### Table of net spin moment per atom, work function and density of states near the Fermi level for films that contain manganese

Below are net spin moment per atom, work function and density of states near the Fermi level for 14 films that contain manganese. Every value is a calculated result. The calculations used PBEsol and were run in GPAW.

| crystal | crystal structure | film | net moment per atom (μB) | work function (eV) | DOS within 0.2 eV of the Fermi level (states/eV per atom) |
|---|---|---|---|---|---|
| MnPtAs(110) | half-Heusler | 8.4 Å | 1.33 | 4.597 | 0.385 |
| MnAlAu2(110) | Heusler | 6.7 Å | 1.03 | 4.660 | 0.444 |
| MgMnGe(100) | P4/nmm | 3.8 Å | 0.98 | 4.124 | 0.746 |
| MnNi3(111) | Cu3Au type | 8.1 Å | 1.26 | 4.975 | 1.260 |
| MnAlGe(100) | P4/nmm | 5.8 Å | 0.75 | 4.645 | 0.785 |
| MnAs(001) | Pnma | 8.9 Å | 1.02 | 4.719 | 0.704 |
| Mn2FeNi(110) | P4/mmm | 4.0 Å | 2.70 | 4.332 | 0.910 |
| Mn2B(100) | I4/mcm | 5.0 Å | 0.83 | 3.746 | 0.937 |
| MnPtSb(110) | half-Heusler | 10.9 Å | 1.34 | 4.623 | 0.366 |
| MnCoP(010) | Pnma | 5.1 Å | 1.00 | 4.676 | 0.649 |
| Mn3BiSb2(10-10) | – | 10 Å, Bi at the surface | 1.54 | 4.331 | 0.676 |
| TiMn2Sn(100) | Ama2 | 6.6 Å | 0.79 | 4.296 | 1.085 |
| MnCoTeC(100) | Pmn2_1 | 4.4 Å | 0.60 | 4.616 | 0.832 |
| MnNiTe2(11-20) | R-3m | 7.6 Å | 0.85 | 4.585 | 0.702 |

No clear tendency links the density of states near the Fermi level to the work function in these data. The work function ranges from 3.746 eV for Mn2B(100) to 4.975 eV for MnNi3(111).